## Films with (100) faces: density of states near the Fermi level and work function

For 12 films with (100) faces, the density of states near the Fermi level and work function were calculated in GPAW with LDA. The results are tabulated here. Before these calculations, each structure was relaxed with PBEsol.

| crystal | crystal structure | film | DOS within 0.2 eV of the Fermi level (states/eV per atom) | work function (eV) |
|---|---|---|---|---|
| AlIn2Sb2N(100) | I-4m2 | 8.2 Å | 0.2 | 4.42 |
| Al2Cu(100) | I4/mcm | 12.0 Å | 0.4 | 4.54 |
| Pt2SiGe(100) | – | 7 Å, Ge at the surface | 0.4 | 5.03 |
| Li4Mg(100) | C2/m | 13.7 Å | 0.5 | 2.93 |
| Ni3Si2Ge(100) | – | 8 Å, Ge at the surface | 0.6 | 4.94 |
| RuO2(100) | – | 9 Å, O at the surface | 0.6 | 5.96 |
| NiPtSi2(100) | Pmn2_1 | 3.5 Å | 0.7 | 4.89 |
| Ru2SO3(100) | – | 9 Å, S at the surface | 0.7 | 5.65 |
| InAu2Sb(100) | Pmmn | 4.3 Å | 0.8 | 4.49 |
| ZrTiSi2(100) | Pmn2_1 | 3.7 Å | 0.8 | 4.25 |
| TaNb3N4(100) | Imm2 | 4.4 Å | 0.8 | 4.18 |
| Co2C(100) | Pnnm | 10.7 Å | 1.2 | 4.49 |

Sorting by the density of states near the Fermi level gives no recognizable order in the work function. The largest work function belongs to RuO2(100), at 5.96 eV. The smallest work function belongs to Li4Mg(100), at 2.93 eV.